# The ionisation energy, electron affinity and minimum direct gap of films with (100) faces from calculation

Calculations with GPAW at the HSE06@PBE level supply the ionisation energy, electron affinity and minimum direct gap of the 13 films with (100) faces assembled in the table. Structural relaxation preceded the calculations and was performed with r2SCAN.

| crystal | crystal structure | film | ionisation energy (eV) | electron affinity (eV) | minimum direct gap (eV) |
|---|---|---|---|---|---|
| CsRbO2(100) | Imm2 | 8.4 Å | 3.17 | 0.8 | 2.35 |
| RbO(100) | Immm | 10.4 Å | 3.37 | 0.9 | 2.44 |
| Si3Sn(100) | P2/m | 22.8 Å, H-capped | 4.58 | 3.7 | 0.93 |
| Ga6Sb2AsP3(100) | C2 | 18.4 Å | 5.18 | 3.9 | 1.31 |
| AlGa4As5(100) | Imm2 | 8.1 Å | 5.42 | 3.7 | 1.69 |
| CsCSN(100) | Pnma | 7.9 Å | 6.17 | 1.1 | 5.10 |
| K5Br2Cl3(100) | C2/m | 6.6 Å | 6.31 | 1.9 | 4.44 |
| ZrSO(100) | P4/nmm | 7.2 Å | 6.42 | 3.4 | 2.98 |
| In2O3(100) | C2/m | 11.6 Å | 7.44 | 5.4 | 2.08 |
| BSbO4(100) | I-4 | 4.8 Å | 7.50 | 2.1 | 5.38 |
| HfO2(100) | Pca2_1 | 10.4 Å | 8.33 | 2.3 | 6.00 |
| GeO2(100) | rutile | 6.6 Å | 9.82 | 5.7 | 4.22 |
| NaBF4(100) | Cmcm | 10.2 Å | 11.27 | 1.1 | 10.23 |

Taken together, the entries show the ionisation energy growing with the minimum direct gap in most cases, so that a larger minimum direct gap mostly goes with a higher ionisation energy. A counterexample is provided by CsRbO2(100), whose minimum direct gap is larger than that of Ga6Sb2AsP3(100) (2.35 eV against 1.31 eV) while its ionisation energy is lower (3.17 eV against 5.18 eV). The largest minimum direct gap in the set belongs to NaBF4(100) (10.23 eV), and the smallest to Si3Sn(100) (0.93 eV).